Using MACE 0.3.16 with MACE-MPA-0, we calculated the elastic constant C44, minimum optical phonon frequency and longitudinal speed of sound of 18 crystals that contain tantalum. The table summarises these values. We should keep in mind that the mean atomic mass comes from the formula alone, not from the calculations.

| crystal | structure | C44 (GPa) | mean atomic mass (u) | min. optical phonon at Γ (cm⁻¹) | longitudinal speed of sound (km/s) |
|---|---|---|---|---|---|
| TaNb5N6 | P-62m | 135 | 60.79 | 163.7 | 8.3 |
| TaMo2N3 | P-62m | 147 | 69.15 | 146.8 | 7.5 |
| ZrTaB2 | P4/mmm | 100 | 73.45 | 137.8 | 6.6 |
| ZrTaC | P3m1 | 21 | 94.73 | 106.9 | 4.6 |
| TaAl3Ru2 | P4mm | 111 | 77.34 | 100.1 | 6.1 |
| TiTaRu2 | P4/mmm | 67 | 107.74 | 99.4 | 5.1 |
| TaNb2VC4 | R3m | 217 | 58.22 | 99.0 | 8.0 |
| TaNbGe2 | R-3m | 106 | 104.78 | 97.8 | 4.7 |
| TaNb5C6 | P-6 | 79 | 59.80 | 97.6 | 6.8 |
| TaCu2 | P6/mmm | 46 | 102.68 | 86.7 | 4.8 |
| TaAlIr2 | P4/mmm | 126 | 148.09 | 76.1 | 5.2 |
| Zr3Ta4C7 | R3m | 227 | 77.25 | 67.6 | 7.5 |
| Ta2VWC2 | P3m1 | 101 | 103.45 | 62.3 | 5.8 |
| HfTaN | P4/nmm | 56 | 124.48 | 56.3 | 4.4 |
| Ta2WN3 | P-62m | 90 | 97.96 | 54.4 | 5.5 |
| Ta3RuC2 | P6_3/mmc | 121 | 111.32 | 40.3 | 5.4 |
| Mg4Ta2Se9 | P-3c1 | 10 | 77.99 | 27.2 | 3.6 |
| Ta2Ge2O7 | Fd-3m | 89 | 56.29 | -310.0 | 6.0 |

For the elastic constant C44, the two extremes are Zr3Ta4C7, at 227 GPa, and Mg4Ta2Se9, at 10 GPa. There is a general tendency for the elastic constant C44 to be higher in crystals whose longitudinal speed of sound is higher. Not every pair follows this. Although TaNb5C6 has a higher longitudinal speed of sound than TaAlIr2 (6.8 km/s against 5.2 km/s), its elastic constant C44 is lower (79 GPa against 126 GPa).

A negative frequency in the table above marks an imaginary phonon mode. Whenever such a mode appears, we conclude that the structure is not stable in the form that was computed.